Calculations with PBE0@PBE in GPAW gave the electron affinity, band gap and ionisation energy of the 7 films that contain tellurium in this table. Before these calculations, the crystal structures were relaxed with PBEsol.

\begin{tabular}{lrrrrr}
\hline
crystal & crystal structure & film & electron affinity (eV) & band gap (eV) & ionisation energy (eV) \\
\hline
ZnTe(110) & zinc blende & 13.0 Å & 2.7 & 3.3 & 6.03 \\
Mg2ZnHg2Te5(010) & Cm & 4.5 Å & 2.9 & 3.4 & 6.25 \\
ZnCd3HgTe5(010) & Cm & 6.8 Å & 3.2 & 2.8 & 5.98 \\
Pb5Te2Se3(100) & C2/m & 6.4 Å & 3.4 & 2.0 & 5.44 \\
CdTe(110) & zinc blende & 16.1 Å & 3.5 & 2.6 & 6.04 \\
BiSbTe2S(010) & Pm & 14.7 Å & 3.9 & 1.5 & 5.45 \\
TeSe5(100) & C2 & 5.3 Å & 5.0 & 1.5 & 6.48 \\
\hline
\end{tabular}

Split the table: 3 crystals contain zinc, with a mean band gap of 3.2 eV. The others average 1.9 eV. Crystals with a larger band gap mostly have a smaller electron affinity. Mg2ZnHg2Te5(010) and ZnTe(110) go against it. Although the band gap of Mg2ZnHg2Te5(010) (3.4 eV) is larger than that of ZnTe(110) (3.3 eV), its electron affinity (2.9 eV) is larger than the 2.7 eV of ZnTe(110).